# Computed values of distance to the site's neighbours and change in volume per atom for point defects in crystals that contain scandium

The following table holds calculated distance to the site's neighbours and change in volume per atom for 8 point defects in crystals that contain scandium. The calculations used HISS and were run in the unnamed plane-wave code.

| crystal | crystal structure | defect | mean distance to neighbours (Å) | change in volume (%) |
|---|---|---|---|---|
| CuScO2 | P6_3/mmc | Se-doped, cell of 32 atoms | 2.26 | 2.2 |
| Sc4Ge3 | I-43d | 8.33% Sn | 2.94 | 1.6 |
| Sc9ZrIn2 | P4/mmm | Y-doped, cell of 24 atoms | 3.29 | 1.3 |
| Sc3InN2 | P6_3/mmc | C-doped, cell of 36 atoms | 2.25 | 1.0 |
| Sc6In2O | Fm-3m | Pb-doped, cell of 36 atoms | 3.19 | 0.1 |
| Sc2Se3 | R-3 | Hf-doped, cell of 40 atoms | 2.70 | −0.2 |
| ScInTe2 | R3m | Bi-doped, cell of 28 atoms | 3.03 | −0.5 |
| Sc2C | CdI2 type | O-doped, cell of 27 atoms | 2.29 | −2.0 |

Of the crystals in the table, Se-doped CuScO2 has the largest change in volume per atom, 2.2 %, and O-doped Sc2C the smallest change in volume per atom, −2.0 %. No tendency connects the distance to the site's neighbours with the change in volume per atom among these crystals. Although the distance to the site's neighbours of Se-doped CuScO2 (2.26 Å) is close to that of O-doped Sc2C (2.29 Å), their changes in volume per atom differ clearly, at 2.2 % and −2.0 %.